A table of change in volume per atom, distance to the site's neighbours and gap between filled and empty levels for point defects in crystals that contain tin

The following table collects change in volume per atom, distance to the site's neighbours and gap between filled and empty levels for 8 point defects in crystals that contain tin. These are calculated values, obtained with LDA using Quantum ESPRESSO 7.5.

```
crystal,crystal structure,defect,change in volume (%),mean distance to neighbours (Å),gap between filled and empty levels (eV)
HfSn3O8,C2/m,"S-doped, cell of 24 atoms",3.74,2.348,1.994
SrSnO3,Imma,16.7% S,12.23,2.461,1.212
Si3SnO8,Cmmm,3.12% N,0.47,1.851,0.414
SnO2,rutile,"12.5% N, +3% biaxial strain in the (001) plane",0.93,2.109,0.391
Sn2Se3S,P-3m1,16.7% Cl,-0.36,2.808,0.000
ZrSnS4,P2/m,25% P,-4.05,2.632,0.000
ZrSnO4,Cmmm,"Sb-doped, cell of 24 atoms",1.04,2.090,0.000
PtSn2Se5S,Cm,20% As,-5.49,2.635,0.000
```

The 3 crystals that contain sulfur have a mean gap between filled and empty levels of 0.000 eV, while the others average 0.802 eV. There is a tendency in the table for the change in volume per atom to be larger where the gap between filled and empty levels is larger. The tendency is not without exceptions. Compare Si3SnO8 with 3.12% N with Sb-doped ZrSnO4: the gap between filled and empty levels of Si3SnO8 with 3.12% N, 0.414 eV, is larger than the 0.000 eV of Sb-doped ZrSnO4, and yet the change in volume per atom of Si3SnO8 with 3.12% N, 0.47 %, is smaller than that of Sb-doped ZrSnO4, 1.04 %.